### Results on distance to the site's neighbours and change in volume per atom for sodium-doped crystals that contain tellurium

Listed here are 6 sodium-doped crystals that contain tellurium with their distance to the site's neighbours and change in volume per atom, each obtained from a MACE-MPA-0 calculation in MACE.

```
crystal      crystal structure                      defect  mean distance to neighbours (Å)  change in volume (%)
KLiTe                   P4/nmm  Na-doped, cell of 24 atoms                            3.488                  -2.1
GeTe                       R3m  Na-doped, cell of 32 atoms                            3.146                   0.5
Pb5Te3Se2                 R-3m  Na-doped, cell of 30 atoms                            3.145                  -1.1
CuAgHgGeTe4                I-4  Na-doped, cell of 40 atoms                            3.048                   0.3
CdTe               zinc blende  Na-doped, cell of 32 atoms                            3.012                   0.8
ZnTe                  wurtzite  Na-doped, cell of 36 atoms                            2.926                   2.0
```

In general, the change in volume per atom is smaller where the distance to the site's neighbours is larger, with some exceptions. Against this trend, Na-doped GeTe has a larger distance to the site's neighbours than Na-doped Pb5Te3Se2 (3.146 Å and 3.145 Å), but its change in volume per atom of 0.5 % is larger than the -1.1 % of Na-doped Pb5Te3Se2. Ranked by change in volume per atom, Na-doped ZnTe stands at the top with 2.0 % and Na-doped KLiTe at the bottom with -2.1 %.